Calculations with PBEsol, run in VASP, provide the work function, surface energy and mean nearest-neighbour distance of the 7 films that contain copper listed below.

<table>
<tr><th>crystal</th><th>crystal structure</th><th>film</th><th>work function (eV)</th><th>surface energy (J/m²)</th><th>mean nearest-neighbour distance (Å)</th></tr>
<tr><td>CoCuSi4(11-20)</td><td>R-3m</td><td>5.8 Å</td><td>5.00</td><td>1.468</td><td>2.32</td></tr>
<tr><td>NiCuTeSe(11-20)</td><td>R3m</td><td>3.7 Å</td><td>4.67</td><td>0.400</td><td>2.34</td></tr>
<tr><td>Ni2Cu3(100)</td><td>C2/m</td><td>7.2 Å</td><td>4.89</td><td>2.389</td><td>2.42</td></tr>
<tr><td>NiCu(001)</td><td>C2/m</td><td>17.0 Å</td><td>4.70</td><td>2.156</td><td>2.43</td></tr>
<tr><td>BaCu2AsP(100)</td><td>I4mm</td><td>6.1 Å</td><td>3.86</td><td>0.891</td><td>2.48</td></tr>
<tr><td>MgCuSn(110)</td><td>half-Heusler</td><td>10.9 Å</td><td>4.26</td><td>1.000</td><td>2.63</td></tr>
<tr><td>Al2Cu(010)</td><td>Cmmm</td><td>17.4 Å</td><td>4.49</td><td>1.253</td><td>2.65</td></tr>
</table>

Of all the entries, Ni2Cu3(100) shows the highest surface energy (2.389 J/m²) and NiCuTeSe(11-20) the lowest (0.400 J/m²). As a rule, those crystals whose surface energy is higher also have a work function that is larger. Not every crystal fits. MgCuSn(110) has a higher surface energy than NiCuTeSe(11-20) (1.000 J/m² against 0.400 J/m²), but a smaller work function (4.26 eV against 4.67 eV).